For 9 crystals that contain cadmium we calculated the formation energy and band gap with PBEsol in SIESTA 5.4.2, and the results are in the table below.

```
crystal     structure  formation energy (eV/atom)  band gap (eV)
Cd2HgS3          P3m1                     −0.5205          0.447
MnCdSeS           R3m                     −0.4829          0.000
CdBiS2Cl         Pnma                     −0.7533          1.947
MgZnCd4N4      P4/mmm                      0.1341          0.000
TaCd2            Cmmm                      0.2107          0.000
AlIn3Cd2O8       R-3m                     −1.8547          1.152
CdHg3TeS3        P3m1                     −0.3263          0.000
Cr2CdS4        spinel                     −0.7580          0.234
TiCdP2            R3m                     −0.1912          0.301
```

There is a rough trend that the band gap is smaller where the formation energy is higher. The trend breaks for Cd2HgS3 and Cr2CdS4. Cd2HgS3 has a formation energy of −0.5205 eV/atom and Cr2CdS4 one of −0.7580 eV/atom, yet the band gap is 0.447 eV for Cd2HgS3 and 0.234 eV for Cr2CdS4, so larger for Cd2HgS3.

Of all crystals in the table, TaCd2 has the highest formation energy (0.2107 eV/atom) and AlIn3Cd2O8 the lowest formation energy (−1.8547 eV/atom). The formation energy hardly differs between CdBiS2Cl (−0.7533 eV/atom) and Cr2CdS4 (−0.7580 eV/atom). The band gap does, though: 1.947 eV for CdBiS2Cl, 0.234 eV for Cr2CdS4.